This table contains calculated values of defect formation energy, gap between filled and empty levels and maximum shift of a host atom for 9 point defects in crystals that contain germanium. The calculations used r2SCAN and were carried out in the unnamed plane-wave code.

| crystal | crystal structure | defect | defect formation energy (eV) | gap between filled and empty levels (eV) | max. shift of a host atom (Å) |
|---|---|---|---|---|---|
| Si4GeSnC4 | I-4 | Si vacancy, cell of 39 atoms | 3.87 | 0.7 | 1.9 |
| Hf3Ge3N8 | Imm2 | Ge vacancy (5-fold site), cell of 27 atoms | 3.45 | 1.6 | 0.7 |
| Si2GeO6 | C2 | Cu interstitial, cell of 37 atoms | 3.44 | 0.9 | 0.7 |
| Mg2TiGeO6 | R3 | Ge interstitial, cell of 41 atoms | 5.85 | 1.8 | 0.6 |
| GeBi2O5 | Cmc2_1 | O vacancy (1-fold site), cell of 31 atoms | 3.13 | 2.8 | 0.2 |
| SiGeSn2O8 | Cmm2 | Si-on-Sn antisite (site 2 of 2), cell of 24 atoms | −1.80 | 2.2 | 0.2 |
| GeSnO4 | P2/c | H interstitial, cell of 25 atoms | 1.90 | 0.0 | 0.2 |
| Cu2GeSe3 | Cc | Cu vacancy (site 1 of 2), cell of 35 atoms | 0.34 | 0.0 | 0.1 |
| GeSn3O8 | Cmmm | Ge-on-Sn antisite (site 1 of 2), cell of 48 atoms | 0.62 | 1.6 | 0.1 |

Gap between filled and empty levels and defect formation energy do not follow each other in any evident way here. All defects are treated as neutral, with energies given for exchange of atoms with the pure elements.